Calculated values of maximum gap near the Fermi level and maximum atomic spin moment are given for 8 point defects in crystals that contain nitrogen. All calculations were carried out in the unnamed plane-wave code at the HISS level. The geometries were taken from an earlier relaxation with HSE06.

```
crystal	crystal structure	defect	max. gap near the Fermi level (eV)	max. spin moment of an atom (μB)
Si3N4	P31c	Mn-doped, cell of 56 atoms	2.58	2.68
TaNO	C2/m	Ir-doped, cell of 36 atoms	2.35	0.81
Si2N2O	Cmc2_1	Cd-doped, cell of 40 atoms	4.09	0.63
GaN	zinc blende	Se-doped, cell of 32 atoms	1.77	0.50
PdN2O6	–	N vacancy, sheet, cell of 35 atoms	4.00	0.35
ZrZnN2	P3m1	Si-doped, cell of 36 atoms	1.36	0.30
ZnN6	C2	N vacancy (site 6 of 8), cell of 41 atoms	3.29	0.22
MgSiN2	Pna2_1	3.12% Se	3.10	0.09
```

Of the crystals listed, Mn-doped Si3N4 has the largest maximum atomic spin moment, 2.68 μB, and MgSiN2 with 3.12% Se has the smallest maximum atomic spin moment, 0.09 μB. No clear relation between maximum gap near the Fermi level and maximum atomic spin moment is apparent in this table.